### Crystals of four elements: computed minimum direct gaps

The table lists the minimum direct gaps of 11 crystals of four elements, which we calculate with LDA in Quantum ESPRESSO 7.5. Before these calculations, we relax the crystal structures with PBEsol. We compute the mean atomic mass from the formula rather than from the simulations.

```json
[
  {"crystal": "Zn2Al3GaO8", "structure": "R-3m", "minimum direct gap (eV)": 3.59, "mean atomic mass (u)": 29.2},
  {"crystal": "Sr2TiPbO6", "structure": "Fm-3m", "minimum direct gap (eV)": 1.96, "mean atomic mass (u)": 52.6},
  {"crystal": "KLaHf2O6", "structure": "Amm2", "minimum direct gap (eV)": 3.75, "mean atomic mass (u)": 63.1},
  {"crystal": "LaYAl2O6", "structure": "I-42m", "minimum direct gap (eV)": 3.60, "mean atomic mass (u)": 37.8},
  {"crystal": "ZrHf2TiO8", "structure": "Cmmm", "minimum direct gap (eV)": 2.61, "mean atomic mass (u)": 52.0},
  {"crystal": "SrCaSb4O12", "structure": "P-31m", "minimum direct gap (eV)": 2.94, "mean atomic mass (u)": 44.8},
  {"crystal": "Sc2InBN4", "structure": "Cm", "minimum direct gap (eV)": 1.00, "mean atomic mass (u)": 33.9},
  {"crystal": "MgScSe2I", "structure": "I-4m2", "minimum direct gap (eV)": 1.67, "mean atomic mass (u)": 70.8},
  {"crystal": "Li2CuAgS2", "structure": "P-6m2", "minimum direct gap (eV)": 0.15, "mean atomic mass (u)": 41.6},
  {"crystal": "ScTaPb2O6", "structure": "Amm2", "minimum direct gap (eV)": 2.78, "mean atomic mass (u)": 73.6},
  {"crystal": "SrCaTi2O6", "structure": "Imm2", "minimum direct gap (eV)": 2.25, "mean atomic mass (u)": 31.9}
]
```

We find no clear connection between the mean atomic mass and the minimum direct gap here.